The following table holds 13 films that contain nickel. For each of them the work function and surface energy were calculated with PBE, and the program used was CP2K 2026.2.

```
crystal,crystal structure,film,work function (eV),surface energy (J/m²)
NiB(001),Cmcm,10.4 Å,5.2,2.532
VNiPt(110),Imm2,10.8 Å,5.0,2.066
NiPtSi2(010),Pmn2_1,10.8 Å,4.9,1.813
AlNi(110),CsCl type,8.2 Å,4.9,1.602
NiIrSi2(010),Pmc2_1,17.9 Å,4.7,2.684
CoNiSi2(100),Pmn2_1,4.8 Å,4.7,1.986
MnNi3(111),Cu3Au type,8.2 Å,4.5,2.025
ZrNiSi2(100),Pmn2_1,9.7 Å,4.2,1.359
LuNi2B2C(100),I4/mmm,6.9 Å,4.2,2.281
In2Ni(101),I4/mcm,10.5 Å,4.1,0.671
In4Ni(110),Ccce,8.3 Å,4.0,0.543
LuY2Ni3Sb3(11-20),P3m1,6.7 Å,3.7,1.257
Cs2Ni3Se4(110),Fmmm,10.8 Å,3.5,0.586
```

If we compare two crystals, the one with the larger work function will in most cases also have the higher surface energy. AlNi(110) and LuNi2B2C(100) go against this. Although AlNi(110) has the larger work function of the two (4.9 eV and 4.2 eV), its surface energy of 1.602 J/m² is lower than the 2.281 J/m² of LuNi2B2C(100). The surface energy ranges from 0.543 J/m² for In4Ni(110) up to 2.684 J/m² for NiIrSi2(010).